# Shortest interatomic distance and band gap in a set of crystals that contain fluorine

What follows is a table of shortest interatomic distance and band gap for 11 crystals that contain fluorine, computed with PBE in the unnamed plane-wave code.

```
crystal           structure  shortest distance (Å)  band gap (eV)
GeF4                  I-43m                   1.71           5.70
LiF             zinc blende                   1.89           7.65
Cs2AgBiF6             Fm-3m                   2.28           2.76
NaF               rock salt                   2.35           6.09
AgF             zinc blende                   2.37           0.26
CdF2               fluorite                   2.37           2.92
TlPbF3     cubic perovskite                   2.43           1.86
SrF2               fluorite                   2.54           6.78
KF              zinc blende                   2.58           5.06
PbF2               fluorite                   2.60           4.42
KF                rock salt                   2.71           5.96
```

Of all entries, KF (rock salt) shows the largest shortest interatomic distance, 2.71 Å, and GeF4 the smallest, 1.71 Å. There's no obvious connection between band gap and shortest interatomic distance in these numbers.